For 7 crystals of space group I-4, the band gap and mean nearest-neighbour distance are given in the following table. The values were obtained from calculations with PBE in CP2K. It should be kept in mind that the mean atomic mass follows from the formula and is not a result of the calculations.

| crystal | band gap (eV) | mean nearest-neighbour distance (Å) | mean atomic mass (u) |
|---|---|---|---|
| Li2AlInTe4 | 1.7 | 2.70 | 83.3 |
| HfZnCu2Se4 | 1.1 | 2.48 | 85.9 |
| SnO2 | 2.2 | 1.97 | 50.2 |
| Li2AlInSe4 | 2.1 | 2.49 | 58.9 |
| AlGaAg2Te4 | 0.5 | 2.71 | 102.9 |
| Li2AlInS4 | 2.8 | 2.35 | 35.5 |
| BaSrZrHfO6 | 3.6 | 2.23 | 59.1 |

The mean nearest-neighbour distance ranges from 1.97 Å for SnO2 to 2.71 Å for AlGaAg2Te4. As a rule, crystals with a larger mean nearest-neighbour distance are seen to have a smaller band gap, although there are exceptions.

The trend does not hold everywhere. Compared with HfZnCu2Se4, Li2AlInTe4 has a larger mean nearest-neighbour distance (2.70 Å against 2.48 Å), but its band gap is larger (1.7 eV against 1.1 eV). A single element is replaced by the next one down its group in the series Li2AlInS4 2.35 Å, Li2AlInSe4 2.49 Å, Li2AlInTe4 2.70 Å. At each step, the mean nearest-neighbour distance rises.

It should be kept in mind that such calculations cannot tell whether every crystal listed here can actually be made. Some are known only from calculations.